**Calculated values of electron affinity, ionisation energy and band gap across films that contain oxygen**

Using HSE06@PBE as implemented in GPAW, we computed the electron affinity, ionisation energy and band gap of 10 films that contain oxygen. The table below summarizes these values. Before these calculations, the structures had been relaxed with PBEsol.

```
crystal          crystal structure    film  electron affinity (eV)  ionisation energy (eV)  band gap (eV)
NaYSO(11-20)                  P3m1   8.5 Å                     1.8                   5.713            3.9
Ga2O3(0001)                   R-3c   4.5 Å                     3.3                   7.448            4.1
Al2Si2O7(001)                 C2/c  13.2 Å                     1.6                   8.248            6.6
SrSb2O6(10-11)               P-31m  14.0 Å                     4.2                   8.194            3.9
BiPO4(001)                    Cmcm   7.2 Å                     2.7                   8.298            5.6
HfGeO4(100)                   Cmmm  13.0 Å                     6.4                   9.227            2.8
KIO3(010)                   P2_1/m   6.4 Å                     2.3                   7.685            5.4
SrMoSnO6(11-20)               P312  10.7 Å                     4.8                   8.243            3.5
TaNO(100)                     C2/m  18.6 Å                     4.0                   7.640            3.6
TeO2(001)                 P4_32_12   5.6 Å                     4.6                   6.627            2.1
```

The band gap and the electron affinity largely run against each other, so a larger band gap mostly comes with a smaller electron affinity. Compare BiPO4(001) with NaYSO(11-20). The band gap is larger for BiPO4(001) (5.6 eV against 3.9 eV), but the electron affinity of BiPO4(001) is larger (2.7 eV against 1.8 eV).